## Computed distance to the site's neighbours and change in volume per atom of point defects in crystals that contain silicon

Below are the distance to the site's neighbours and change in volume per atom of 9 point defects in crystals that contain silicon. Every value was computed with PBEsol using the unnamed code.

```
crystal      crystal structure                      defect  mean distance to neighbours (Å)  change in volume (%)
Si7C                      Pmm2  In-doped, cell of 32 atoms                           2.5388                 5.352
SiSn5                    P-3m1   P-doped, cell of 36 atoms                           2.5194                -1.176
Ba3SiO5                 I4/mcm  Se-doped, cell of 36 atoms                           2.2239                 5.602
PtIrSi2                 P2_1/m  Sb-doped, cell of 32 atoms                           2.6175                 2.092
TiSi                      Pnma  Ge-doped, cell of 32 atoms                           2.5890                 0.464
ZrTi3Mo4Si8                 C2  Nb-doped, cell of 32 atoms                           2.8030                 0.670
Si2Ge3Pb                  Imm2                     3.7% As                           2.5862                 0.178
Si3C2                       Cm                     4.17% B                           1.6629                -1.932
MgSiO3                    C2/c                    12.5% Sb                           1.9933                 3.828
```

Set against each other, the distance to the site's neighbours and the change in volume per atom of these crystals show no clear connection. Nb-doped ZrTi3Mo4Si8 has the largest distance to the site's neighbours in the table, at 2.8030 Å, while Si3C2 with 4.17% B has the smallest distance to the site's neighbours, at 1.6629 Å.